# Crystals that contain tellurium compared by density, volume per atom and maximum zone-centre phonon frequency without LO shift

The density, volume per atom and maximum zone-centre phonon frequency without LO shift of 6 crystals that contain tellurium were calculated with VASP at the r2SCAN level and are collected in the table.

```
crystal     structure  density (g/cm³)  volume per atom (Å³)  max. phonon at Γ, no LO shift (cm⁻¹)
Rh3Pb2Te2        R-3m             10.5                 22.07                                   241
PdTe2       CdI2 type              8.0                 25.08                                   179
Hg3TeS2         I-4m2              7.5                 29.11                                   245
ZrTe        NiAs type              7.5                 24.14                                   190
SnPbTeS          Pmmn              6.8                 29.50                                   168
KIn3Sb2Te2      P-4m2              4.6                 39.75                                   183
```

The volume per atom ranges from 22.07 Å³ for Rh3Pb2Te2 to 39.75 Å³ for KIn3Sb2Te2. In most cases a crystal with a larger volume per atom has a lower density. Not every pair fits. PdTe2 has a volume per atom of 25.08 Å³ and ZrTe one of 24.14 Å³, yet the density of PdTe2 (8.0 g/cm³) is higher than that of ZrTe (7.5 g/cm³). PdTe2 is denser than ZrTe despite its larger volume per atom, because its atoms are heavier on average (120.5 u against 109.4 u).